For 11 crystals that contain indium we calculated the volume per atom and formation energy with PBE in VASP, and the table collects the results.

```
crystal      structure  volume per atom (Å³)  formation energy (eV/atom)
Tb3Mn8In4       P6_3mc                 19.10                      -0.007
InCoCu4         Cmc2_1                 13.56                       0.169
Y2InNi2         P4/mbm                 20.05                      -0.514
Sc6AlInN8           Pm                 11.37                      -1.486
In2B2SbN3           Cm                 16.34                       0.167
AlGaIn2As3P        R3m                 25.77                      -0.304
In6P5N            C222                 24.42                      -0.124
In3B3AsP5         P3m1                 18.86                       0.172
Ba2NbInO6       P4/mmm                 14.91                      -2.549
GaIn3Se6            R3                 25.61                      -0.441
LuInAg2        Heusler                 20.86                      -0.312
```

If you scan the volume per atom column, the top value belongs to AlGaIn2As3P with 25.77 Å³ and the bottom value to Sc6AlInN8 with 11.37 Å³. The formation energy and the volume per atom seem unrelated for these crystals, at least in any way the table makes clear. PBE usually gives volumes slightly larger than measured, and so densities slightly too low.